For 9 crystals of space group C2, the band gaps were calculated with B3LYP in VASP. The values are collected in the following table. The structures were taken from an earlier relaxation with PBEsol. The mean atomic mass in the table is not a calculated result but follows directly from the chemical formula.

| crystal | mean atomic mass (u) | band gap (eV) |
|---|---|---|
| Ge2SnO6 | 40.00 | 4.626 |
| HfTiO4 | 48.39 | 4.294 |
| LuScSi2O7 | 35.28 | 7.000 |
| ScInSi2O7 | 29.81 | 5.759 |
| LiV2BiO7 | 39.07 | 3.913 |
| Ti4GeSnO12 | 31.93 | 5.456 |
| In2Ag2Te3Se | 113.39 | 1.277 |
| Si2SnO6 | 30.10 | 5.458 |
| ScGaSi2O7 | 25.71 | 6.368 |

Of all entries, LuScSi2O7 shows the largest band gap and In2Ag2Te3Se the smallest, with values of 7.000 eV and 1.277 eV. The band gap and the mean atomic mass tend to move in opposite directions: where the band gap is larger, the mean atomic mass is mostly lower. One counterexample is LuScSi2O7, whose band gap of 7.000 eV is larger than that of ScInSi2O7 (5.759 eV). Its mean atomic mass of 35.28 u is nevertheless higher than the 29.81 u found for ScInSi2O7.